This table holds calculated electron affinity, ionisation energy and minimum direct gap for 10 films that contain lead. The method was HSE06@PBE, and the program was GPAW. Before these calculations, all structures had been relaxed with PBEsol.

| crystal | crystal structure | film | electron affinity (eV) | ionisation energy (eV) | minimum direct gap (eV) |
|---|---|---|---|---|---|
| Ba3Pb2S5(110) | – | 11 Å, Pb at the surface | 4.427 | 5.7 | 1.32 |
| Pb3TeSeS(100) | I4mm | 8.7 Å | 3.747 | 4.9 | 1.30 |
| Pb5Te2Se3(100) | C2/m | 12.7 Å | 3.700 | 5.1 | 1.38 |
| SnPb3Te2Se2(100) | C2/m | 14.4 Å | 3.510 | 4.1 | 0.62 |
| SnPb2TeSe2(010) | Imm2 | 12.4 Å | 3.416 | 4.4 | 0.96 |
| Pb5TeS4(110) | I4/m | 13.4 Å | 3.272 | 4.6 | 1.36 |
| Sn2PbO3(010) | P2_1/m | 3.9 Å | 3.155 | 5.4 | 2.34 |
| CdPbS2(11-20) | R-3m | 4.0 Å | 2.881 | 5.7 | 3.08 |
| Cd2PbS3(100) | Imm2 | 4.2 Å | 2.780 | 6.2 | 3.40 |
| PbF2(010) | Pnma | 5.8 Å | 1.469 | 7.2 | 5.73 |

The electron affinity is largest for Ba3Pb2S5(110) and smallest for PbF2(010). Crystals with a larger minimum direct gap mostly have a smaller electron affinity. An exception is Ba3Pb2S5(110). Its minimum direct gap, 1.32 eV, is larger than that of SnPb3Te2Se2(100), 0.62 eV, but its electron affinity, 4.427 eV, is larger than the 3.510 eV of SnPb3Te2Se2(100).